### Crystals of three elements: density, minimum direct gap and mean nearest-neighbour distance

Listed: density, minimum direct gap and mean nearest-neighbour distance of 16 crystals of three elements. All values were calculated with revPBE in SIESTA.

```
crystal	density (g/cm³)	minimum direct gap (eV)	mean nearest-neighbour distance (Å)
CsClO4 (F-43m)	2.8	5.253	1.83
NbAlO4 (C2/m)	4.2	3.670	1.88
HfTiO4 (I4_1/a)	7.3	3.259	1.91
GaAl3N4 (P-43m)	3.9	3.386	1.92
HfGeO4 (Cmmm)	7.5	1.221	1.99
HfSnO4 (I4_1/a)	8.4	2.708	2.06
GaInO3 (R32)	6.4	1.372	2.08
PbTiO3 (R32)	7.1	0.668	2.08
ZrP2S6 (Fdd2)	2.2	2.056	2.11
MgAl2C2 (P-3m1)	2.9	2.920	2.13
Sc3GaN4 (P-6m2)	4.1	1.134	2.13
Y3GaN4 (P-43m)	4.8	0.480	2.16
BaTiO3 (cubic perovskite)	5.8	1.883	2.19
SnPbO3 (R32)	7.7	1.227	2.22
ScInN2 (P4/mmm)	6.2	0.483	2.32
YNiBi (half-Heusler)	8.6	0.543	2.82
```

Crystals with a larger minimum direct gap mostly have a smaller mean nearest-neighbour distance. MgAl2C2 and HfGeO4 run against this. MgAl2C2 has the larger minimum direct gap (2.920 eV against 1.221 eV), but its mean nearest-neighbour distance, 2.13 Å, is larger than the 1.99 Å of HfGeO4. An exception is also observed between BaTiO3 and PbTiO3. With minimum direct gap values of 1.883 eV and 0.668 eV, the larger minimum direct gap belongs to BaTiO3. However, the mean nearest-neighbour distance of BaTiO3 (2.19 Å) is larger than that of PbTiO3 (2.08 Å). The largest minimum direct gap in the table is found for CsClO4 (5.253 eV), the smallest for Y3GaN4 (0.480 eV). A mean minimum direct gap of 3.325 eV is found for the 3 crystals that contain aluminium, against 1.714 eV for the rest.